**Results for crystals that contain hafnium: band gaps**

The following table presents the band gaps of 7 crystals that contain hafnium, as calculated with HSE06 using VASP. The calculations rest on crystal structures obtained beforehand by relaxation with r2SCAN. The column for mean atomic mass is derived from the composition of each crystal rather than from the calculations.

```
crystal         structure  band gap (eV)  mean atomic mass (u)
HfGaAu       half-Heusler            0.8                148.39
Hf4GeSn3            P-43m            0.3                142.84
HfCu2HgSeS3            Cm            1.5                 85.17
HfSnO3                R3m            3.7                 69.04
ZrHfN2O                Cm            2.9                 62.75
ZrHf2O6              Immm            5.2                 60.47
SrCaZrHfO6          F-43m            5.1                 49.34
```

Among the crystals in the table, ZrHf2O6 has the largest band gap, at 5.2 eV, and Hf4GeSn3 has the smallest band gap, at 0.3 eV. The table shows a tendency for the mean atomic mass to decrease as the band gap increases, such that crystals with a larger band gap mostly have a lower mean atomic mass.

HfGaAu and Hf4GeSn3 do not follow the tendency. The band gap is 0.8 eV for HfGaAu and 0.3 eV for Hf4GeSn3, so larger for HfGaAu, while the mean atomic mass of HfGaAu (148.39 u) is higher than that of Hf4GeSn3 (142.84 u). On average, the band gap is 4.2 eV for the 4 crystals that contain oxygen and 0.9 eV for the others.